**On the band gap and effective hole mass of crystals that contain phosphorus**

We calculated the band gap and effective hole mass of 9 crystals that contain phosphorus with AM05, running VASP, and the values are set out in the table below. The crystal structures had been relaxed beforehand with PBEsol. The column with the mean atomic mass did not come from the calculations but from the formulas.

| crystal | structure | band gap (eV) | mean atomic mass (u) | hole mass (mₑ) |
|---|---|---|---|---|
| Ga4InAs2P3 | R3m | 0.82 | 64 | 0.1 |
| Ga3In2P5 | R3m | 0.85 | 59 | 0.2 |
| AlGa4As3P2 | I-4m2 | 1.26 | 59 | 0.2 |
| AlGa2In3P6 | C2 | 1.26 | 58 | 0.2 |
| YAlGa2P4 | Pm | 0.91 | 47 | 1.0 |
| BaPO3 | P2_1/c | 5.27 | 43 | 3.1 |
| AlInB2P4 | Amm2 | 0.33 | 36 | 0.3 |
| BaLi4P2 | I4_1/amd | 1.21 | 32 | 2.7 |
| Mg3SiGe2P3N3 | P31m | 1.47 | 32 | 0.4 |

- In most cases, a crystal with a larger effective hole mass than another had a lower mean atomic mass.
- This did not hold for BaPO3 and Mg3SiGe2P3N3. The effective hole mass of BaPO3 was larger (3.1 mₑ against 0.4 mₑ), while its mean atomic mass was higher (43 u against 32 u).
- The tendency was likewise broken by YAlGa2P4 when set beside AlInB2P4. Its effective hole mass was larger, 1.0 mₑ as opposed to 0.3 mₑ for AlInB2P4, while its mean atomic mass was higher, 47 u as opposed to 36 u.
- For the 5 crystals that contain gallium, the mean effective hole mass was 0.3 mₑ. For the rest of the table it was 1.6 mₑ.